The table below holds the outward shift of the neighbours, maximum shift of a host atom and maximum gap near the Fermi level of 8 point defects in crystals that contain aluminium. All values were calculated with PBE in VASP.

```
crystal,crystal structure,defect,mean outward shift of neighbours (Å),max. shift of a host atom (Å),max. gap near the Fermi level (eV)
AlSb,Cmc2_1,"Sb vacancy, +1.2% biaxial strain in the (11-20) plane, cell of 31 atoms",-0.119,0.76,0.4
Al4AsP3,R3m,"As vacancy, cell of 31 atoms",-0.180,0.18,0.8
AlGaIn2N4,Pm,"Al-on-In antisite (site 2 of 2), cell of 32 atoms",-0.217,0.24,0.9
AlGa4As2P3,Imm2,"P-on-As antisite, cell of 30 atoms",-0.068,0.08,1.1
Mg2AlGa3O8,Cm,"O vacancy (site 6 of 6), cell of 27 atoms",-0.039,0.34,1.7
AlGaIn2O6,R3,"In-on-Ga antisite, cell of 40 atoms",0.110,0.16,1.9
LaScAl2O6,Imm2,"Sc vacancy, cell of 39 atoms",0.269,0.35,3.6
Al3GaO6,Cm,"Al vacancy (site 3 of 3), cell of 29 atoms",0.243,0.40,3.7
```

On the whole, the maximum gap near the Fermi level rises with the outward shift of the neighbours, though not in every case. The tendency does not hold for the Sb vacancy in AlSb and the Al-on-In antisite in AlGaIn2N4: the outward shift of the neighbours of the Sb vacancy in AlSb is larger (−0.119 Å against −0.217 Å), but its maximum gap near the Fermi level, 0.4 eV, is smaller than that of the Al-on-In antisite in AlGaIn2N4, 0.9 eV. Of the crystals listed, the Al vacancy in Al3GaO6 has the largest maximum gap near the Fermi level, at 3.7 eV, and the Sb vacancy in AlSb the smallest maximum gap near the Fermi level, at 0.4 eV. A mean maximum gap near the Fermi level of 2.7 eV holds for the 4 crystals that contain oxygen, and one of 0.8 eV for the others.